Calculated net spin moments per atom of crystals of the Cu3Au type

Calculations with AM05 in Quantum ESPRESSO 7.5 provided the net spin moments per atom of 6 crystals of the Cu3Au type, which are summarized in the table below. The geometries were taken from an earlier relaxation with PBEsol. Only the mean atomic mass is not a calculated quantity here. It is fixed by the formula.

```
crystal  net moment per atom (μB)  mean atomic mass (u)
NiPt3                         0.2                 161.0
FePt3                         1.1                 160.3
FePd3                         1.1                  93.8
Ni3Pt                         0.6                  92.8
FeCo3                         1.7                  58.2
FeNi3                         1.2                  58.0
```

Of all entries, NiPt3 shows the smallest net spin moment per atom, 0.2 μB, and FeCo3 the largest, 1.7 μB. The mean atomic mass and the net spin moment per atom tend to move in opposite directions: a higher mean atomic mass usually comes with a smaller net spin moment per atom.

Against this trend, FePt3 has a higher mean atomic mass than Ni3Pt (160.3 u versus 92.8 u), and still the net spin moment per atom of FePt3 is larger: 1.1 μB against 0.6 μB. Although NiPt3 and FePt3 are very close in mean atomic mass, at 161.0 u and 160.3 u, their values of the net spin moment per atom, 0.2 μB and 1.1 μB, are clearly apart.